**Computed volume per atom, elastic constant C11 and bulk modulus of crystals of three elements**

The table lists 10 crystals of three elements. For each, it gives the volume per atom, elastic constant C11 and bulk modulus. The values were calculated with PET-OMat-S in UPET 0.3.1.

\begin{tabular}{lrrr}
\hline
crystal & volume per atom (Å³) & C11 (GPa) & bulk modulus (GPa) \\
\hline
YInN2 (R-3m) & 13.835 & 292 & 151.91 \\
Hf2AgSb3 (P-4m2) & 22.993 & 117 & 86.51 \\
Li2AgAu (Heusler) & 15.578 & 50 & 48.49 \\
CoRuB2 (I-4m2) & 8.901 & 364 & 267.91 \\
Al4RhRu3 (Im-3m) & 13.531 & 300 & 194.26 \\
Mn3Zn2In (P4/mmm) & 14.853 & 136 & 82.79 \\
AlGa2Fe9 (I4/mmm) & 11.834 & 239 & 113.94 \\
VIrSi (P-62m) & 14.001 & 335 & 200.03 \\
Ag2PSe (R-3m) & 19.316 & 118 & 89.97 \\
Mn2FeCo (Heusler) & 11.247 & 234 & 147.20 \\
\hline
\end{tabular}

Of all the crystals, CoRuB2 reached the highest elastic constant C11: 364 GPa. Li2AgAu had the lowest elastic constant C11: 50 GPa. We saw a tendency in the table. Where the bulk modulus was higher, the elastic constant C11 was mostly higher too. Compare Hf2AgSb3 with Mn3Zn2In. The bulk modulus of Hf2AgSb3 was 86.51 GPa, that of Mn3Zn2In was 82.79 GPa. The elastic constant C11 came to 117 GPa and 136 GPa. So the elastic constant C11 of Hf2AgSb3 was lower, against the tendency. Among the crystals that contain silver, 3 in all, the elastic constant C11 averaged 95 GPa. The remaining crystals averaged 271 GPa.